Numerical results for crystals that contain tantalum: formation energy and volume per atom

Listed below are 10 crystals that contain tantalum with their formation energy and volume per atom, calculated in UPET at the PET-OMAD-S level. Unlike the other columns, the mean atomic mass comes directly from the formula.

| crystal | structure | formation energy (eV/atom) | volume per atom (Å³) | mean atomic mass (u) |
|---|---|---|---|---|
| Ta10NbV | C2/m | 0.0166 | 17.316 | 163 |
| Ta2CN | C2/m | -0.9266 | 10.731 | 97 |
| Ta2AgRu | I4/mmm | 0.0745 | 15.987 | 143 |
| ScTa3Re2 | Imm2 | -0.1278 | 17.680 | 160 |
| TaWMo2As4 | Pmm2 | -0.2616 | 16.094 | 107 |
| TaW2Si3Ge3 | Cm | -0.2672 | 14.465 | 95 |
| TaPbP2Cl | Ima2 | -0.3086 | 22.485 | 97 |
| Ta3Nb | Fm-3m | 0.0039 | 17.645 | 159 |
| TiTa2B6 | R-3m | -0.8848 | 8.801 | 53 |
| TaSi2 | P6/mmm | -0.0588 | 14.485 | 79 |

The volume per atom ranges from 8.801 Å³ for TiTa2B6 to 22.485 Å³ for TaPbP2Cl. Ordering the crystals by volume per atom shows that the mean atomic mass is generally higher where the volume per atom is larger. TaPbP2Cl and Ta10NbV depart from this tendency. The volume per atom of TaPbP2Cl is larger (22.485 Å³ against 17.316 Å³), but its mean atomic mass is lower (97 u against 163 u). Whether each of these crystals can be made is not settled by such calculations, and some of them exist only on paper.